## Calculated band gap, ionisation energy and electron affinity for films that contain lithium

All values of band gap, ionisation energy and electron affinity in this table come from PBEsol+D3(BJ) calculations performed with GPAW on 12 films that contain lithium. For every crystal, the structure entering these calculations had first been relaxed with PBEsol.

| crystal | crystal structure | film | band gap (eV) | ionisation energy (eV) | electron affinity (eV) |
|---|---|---|---|---|---|
| Li2BrCl(11-20) | – | 8 Å, Cl at the surface | 5.3 | 7.24 | 1.9 |
| Li5BrCl4(010) | Immm | 10.3 Å | 5.2 | 6.06 | 0.9 |
| LiBr(11-20) | – | 8 Å, Br at the surface | 5.0 | 7.21 | 2.2 |
| Li2BrF(11-20) | – | 8 Å, F at the surface | 4.9 | 6.35 | 1.5 |
| Li2IBr(11-20) | – | 8 Å, I at the surface | 4.6 | 6.79 | 2.2 |
| LiAlO2(001) | P4_12_12 | 9.4 Å | 3.8 | 6.33 | 2.5 |
| LiGaO2(001) | P4_12_12 | 9.6 Å | 2.7 | 6.39 | 3.7 |
| KLiZnS2(100) | I-4m2 | 3.9 Å | 2.6 | 4.78 | 2.2 |
| NaLiH4N2(010) | Fdd2 | 6.3 Å | 2.3 | 3.89 | 1.6 |
| LiInSe2(110) | I-42d | 8.4 Å | 1.9 | 5.85 | 4.0 |
| LiMgN(101) | P4_2/mmc | 11.5 Å | 1.3 | 3.22 | 1.9 |
| LiZnP(110) | – | 8 Å, Li at the surface | 1.3 | 4.05 | 2.8 |

Among these crystals, Li2BrCl(11-20) has the highest ionisation energy, 7.24 eV, and LiMgN(101) the lowest ionisation energy, 3.22 eV. In most cases, a larger band gap goes together with a higher ionisation energy. This does not hold for Li5BrCl4(010) compared with Li2IBr(11-20). With a larger band gap, 5.2 eV versus 4.6 eV, Li5BrCl4(010) nonetheless has a lower ionisation energy, 6.06 eV versus 6.79 eV. A mean ionisation energy of 6.73 eV is found for the 5 entries that contain bromine, while the remaining entries give 4.93 eV.